The table lists the effective hole mass, volume per atom, formation energy and density of 6 crystals of space group Pmm2, all calculated with PBE+D3(BJ) in GPAW.

| crystal | hole mass (mₑ) | volume per atom (Å³) | formation energy (eV/atom) | density (g/cm³) |
|---|---|---|---|---|
| W3MoTe4Se4 | 1.2 | 22.11 | −0.348 | 9.2 |
| W3MoTe2Se6 | 1.0 | 20.89 | −0.460 | 9.1 |
| W3MoSe8 | 0.9 | 19.77 | −0.594 | 9.0 |
| ZrGePb2O6 | 0.5 | 13.76 | −1.984 | 8.1 |
| WMo3S8 | 0.7 | 17.30 | −1.006 | 5.8 |
| ZrTiI2N2 | 0.3 | 22.11 | −1.450 | 5.3 |

The effective hole mass and the formation energy tend to rise together: a larger effective hole mass usually comes with a higher formation energy. The tendency does not hold for ZrGePb2O6 and ZrTiI2N2. The effective hole mass of ZrGePb2O6 is larger (0.5 mₑ against 0.3 mₑ), but its formation energy is lower (−1.984 eV/atom against −1.450 eV/atom). The formation energy ranges from −1.984 eV/atom for ZrGePb2O6 to −0.348 eV/atom for W3MoTe4Se4. Averaged over the 3 crystals that contain selenium, the formation energy is −0.467 eV/atom. For the remaining crystals it is −1.480 eV/atom.